Calculations with PBEsol in GPAW supplied the work function and density of states near the Fermi level shown below for 7 films that contain titanium.

```
crystal	crystal structure	film	work function (eV)	DOS within 0.2 eV of the Fermi level (states/eV per atom)
Ti2CuRu(110)	P4/mmm	6.5 Å	4.4	0.98
Ti4CN(100)	I-4m2	8.3 Å	3.5	0.56
TiCu(11-20)	WC type	5.3 Å	3.3	1.30
TiWPC(11-20)	R3m	6.3 Å	4.3	0.71
TiNbMo2(010)	Imm2	8.8 Å	4.5	1.10
ZrTi(10-10)	P-3m1	10.5 Å	3.9	1.51
Ti2AlN(11-20)	P6_3/mmc	7.4 Å	3.4	0.64
```

Sorting the crystals by work function leaves the density of states near the Fermi level without any clear pattern. At one end of the range stands ZrTi(10-10), with a density of states near the Fermi level of 1.51 states/eV per atom. At the other stands Ti4CN(100), with 0.56 states/eV per atom.